Values: shear modulus, elastic constant C44 and density of 11 crystals that contain carbon, obtained from PBEsol calculations run in VASP 6.6.1.

| crystal | shear modulus (GPa) | C44 (GPa) | density (g/cm³) |
|---|---|---|---|
| Al2CS (P-4m2) | 66.4 | 82.37 | 2.681 |
| Hf2NbCN2 (I4mm) | 180.0 | 138.79 | 11.971 |
| ZrC (zinc blende) | 34.6 | 51.04 | 5.328 |
| VWCN (P3m1) | 269.3 | 270.83 | 11.444 |
| ZrNbC (R3m) | 43.0 | 19.01 | 7.150 |
| Nb6C5N (P-31m) | 144.2 | 92.80 | 8.036 |
| ZrNb3C2N2 (P3m1) | 153.8 | 112.76 | 7.940 |
| CaSe3C (R-3c) | 9.6 | 13.49 | 3.729 |
| HfV3C4 (Pm-3m) | 203.1 | 176.72 | 8.132 |
| Si2PbC3 (P3m1) | 115.8 | 93.36 | 6.522 |
| CO2 (P4_32_12) | 137.8 | 194.09 | 3.218 |

- The shear modulus is highest for VWCN, at 269.3 GPa, and lowest for CaSe3C, at 9.6 GPa.
- In most pairs of crystals, the one with the higher elastic constant C44 also has the higher shear modulus.
- CO2 goes against this: its elastic constant C44 is higher than that of Hf2NbCN2 (194.09 GPa against 138.79 GPa), yet its shear modulus is lower (137.8 GPa against 180.0 GPa).
- The 4 crystals that contain nitrogen average 186.8 GPa in shear modulus, the others 87.2 GPa.